Data set of volume per atom, shear modulus and longitudinal speed of sound for crystals of space group I4/mmm that contain silver

Each row of the table is one of 10 crystals of space group I4/mmm that contain silver, and the columns give the volume per atom, shear modulus and longitudinal speed of sound. All values come from calculations with PET-OMAD-S, run in UPET.

<table>
<tr><th>crystal</th><th>volume per atom (Å³)</th><th>shear modulus (GPa)</th><th>longitudinal speed of sound (km/s)</th></tr>
<tr><td>Al4Ag3</td><td>16.3</td><td>33.37</td><td>4.70</td></tr>
<tr><td>SrAl2Ag2</td><td>21.6</td><td>22.18</td><td>4.05</td></tr>
<tr><td>Al3Ag</td><td>16.4</td><td>26.19</td><td>4.99</td></tr>
<tr><td>SrAg2Si2</td><td>19.5</td><td>44.45</td><td>4.73</td></tr>
<tr><td>KAgO</td><td>21.6</td><td>12.69</td><td>3.39</td></tr>
<tr><td>AgAuSn</td><td>19.7</td><td>21.06</td><td>3.18</td></tr>
<tr><td>Ga4Ag3</td><td>17.0</td><td>7.08</td><td>3.15</td></tr>
<tr><td>Ti2Ag</td><td>16.5</td><td>31.68</td><td>4.63</td></tr>
<tr><td>SrZn2Ag2</td><td>20.8</td><td>15.10</td><td>3.37</td></tr>
<tr><td>CuAgSn</td><td>17.5</td><td>9.93</td><td>3.34</td></tr>
</table>

The highest longitudinal speed of sound in the table belongs to Al3Ag, at 4.99 km/s. The lowest belongs to Ga4Ag3, at 3.15 km/s. Looking at the longitudinal speed of sound and the shear modulus side by side, the two tend to rise together. Not every pair follows the trend. Al3Ag, whose longitudinal speed of sound is higher than that of Al4Ag3 (4.99 km/s versus 4.70 km/s), has a shear modulus of 26.19 GPa, which is lower than the 33.37 GPa found for Al4Ag3. Averaged over the 3 crystals that contain aluminium, the longitudinal speed of sound is 4.58 km/s. For the remaining crystals the mean is 3.68 km/s.